Density of states near the Fermi level, mean nearest-neighbour distance and formation energy in crystals of space group P-6m2

The table lists density of states near the Fermi level, mean nearest-neighbour distance and formation energy for 11 crystals of space group P-6m2. All values were calculated with LDA in CP2K 2026.2.

<table>
<tr><th>crystal</th><th>DOS within 0.2 eV of the Fermi level (states/eV per atom)</th><th>mean nearest-neighbour distance (Å)</th><th>formation energy (eV/atom)</th></tr>
<tr><td>Zr2GeO3</td><td>0.487</td><td>2.259</td><td>-2.34</td></tr>
<tr><td>Co2SbP</td><td>0.690</td><td>2.343</td><td>-0.23</td></tr>
<tr><td>NaYNi4Si2</td><td>0.579</td><td>2.399</td><td>-0.45</td></tr>
<tr><td>Cu2IBr3</td><td>0.985</td><td>2.467</td><td>-0.45</td></tr>
<tr><td>LaAlGe</td><td>0.177</td><td>2.716</td><td>-0.74</td></tr>
<tr><td>La2Y2Si3</td><td>0.946</td><td>2.732</td><td>-0.34</td></tr>
<tr><td>Al2CdSnO6</td><td>0.102</td><td>1.976</td><td>-1.81</td></tr>
<tr><td>Ga2CdSnO6</td><td>0.102</td><td>2.000</td><td>-1.38</td></tr>
<tr><td>In2CdSnO6</td><td>0.095</td><td>2.060</td><td>-1.47</td></tr>
<tr><td>Mo2SiP</td><td>0.433</td><td>2.435</td><td>-0.55</td></tr>
<tr><td>Ti4AlGeC2</td><td>0.368</td><td>2.251</td><td>-0.85</td></tr>
</table>

0.985 states/eV per atom for Cu2IBr3 is the highest density of states near the Fermi level listed. The lowest is 0.095 states/eV per atom, for In2CdSnO6. Sorting by density of states near the Fermi level brings out a trend. A higher density of states near the Fermi level generally means a higher formation energy. The tendency does not always hold. For Zr2GeO3, the density of states near the Fermi level is higher than for LaAlGe (0.487 states/eV per atom against 0.177 states/eV per atom), and still its formation energy is lower (-2.34 eV/atom against -0.74 eV/atom). Likewise, Cu2IBr3 does not follow the rule when set against Co2SbP. Its density of states near the Fermi level is higher (0.985 states/eV per atom against 0.690 states/eV per atom), but its formation energy is lower (-0.45 eV/atom against -0.23 eV/atom). Mean density of states near the Fermi level: 0.100 states/eV per atom for the 3 crystals that contain cadmium, 0.583 states/eV per atom for the others.